# Transverse speed of sound and Poisson's ratio across crystals of three elements

What follows is a table of 19 crystals of three elements. The transverse speed of sound and Poisson's ratio in it were calculated at the SevenNet-l3i5 level with SevenNet.

| crystal | transverse speed of sound (km/s) | Poisson's ratio |
|---|---|---|
| Mg6ZnO7 (C2/m) | 4.84 | 0.2350 |
| Sc4InN5 (C2/m) | 4.74 | 0.2476 |
| Al3BP4 (P-43m) | 4.37 | 0.3060 |
| ZrGe5N8 (R-3m) | 4.31 | 0.2526 |
| ScAlN2 (P3m1) | 4.30 | 0.3250 |
| TiNbN2 (P-6m2) | 4.25 | 0.3135 |
| ReW3O12 (P4/mmm) | 4.10 | 0.2827 |
| TiSiC2 (P6_3mc) | 4.01 | 0.3476 |
| MgGa2O4 (spinel) | 3.75 | 0.3091 |
| Ga2Ge2O7 (C2/c) | 3.18 | 0.2760 |
| IrRuO4 (Cmmm) | 2.85 | 0.3686 |
| TaVO4 (I-4m2) | 2.68 | 0.3574 |
| AlB2Sb3 (Imm2) | 2.57 | 0.2699 |
| CuGeP2 (I-42d) | 2.41 | 0.3755 |
| NbW2Mo2 (Cm) | 2.14 | 0.3912 |
| Cu2AgIr (C2/m) | 2.00 | 0.3566 |
| Nb2GeC (P3m1) | 1.95 | 0.3991 |
| Rh3Ge2Se2 (R-3m) | 1.87 | 0.3264 |
| MnCd4S5 (P3m1) | 1.81 | 0.3812 |

As a rough rule, crystals with a higher Poisson's ratio here tend to have a lower transverse speed of sound, though not in every case. For ScAlN2 and AlB2Sb3, the Poisson's ratio is 0.3250 and 0.2699, and the transverse speed of sound is 4.30 km/s and 2.57 km/s. Here the crystal with the higher Poisson's ratio has the higher transverse speed of sound, against the tendency. The transverse speed of sound ranges from 1.81 km/s for MnCd4S5 up to 4.84 km/s for Mg6ZnO7.